# Table of birefringence, band gap and electronic permittivity for crystals that contain lithium

I ran PBEsol calculations in the unnamed plane-wave code for 8 crystals that contain lithium, and the table collects their birefringence, band gap and electronic permittivity.

| crystal | structure | birefringence, extraordinary less ordinary index | band gap (eV) | electronic relative permittivity |
|---|---|---|---|---|
| ThLi2N2 | P-3 | -0.399 | 2.1 | 7.13 |
| LiTa2AgO6 | R3 | -0.013 | 2.3 | 5.87 |
| Li2Te | antifluorite | 0.000 | 2.3 | 5.07 |
| LiSbO3 | R-3 | -0.213 | 3.0 | 3.66 |
| Na3LiI4 | Pm-3m | 0.000 | 3.7 | 3.64 |
| LiAlO2 | I-42d | 0.021 | 5.0 | 2.87 |
| Li4Br3Cl | Pm-3m | 0.000 | 5.3 | 3.43 |
| Cs2LiGaF6 | P-3m1 | -0.007 | 6.4 | 2.29 |

As a rule, the larger the band gap, the lower the electronic permittivity, although the trend is not strict. One exception is Li4Br3Cl: its band gap is larger than that of LiAlO2 (5.3 eV against 5.0 eV), yet its electronic permittivity is higher (3.43 against 2.87).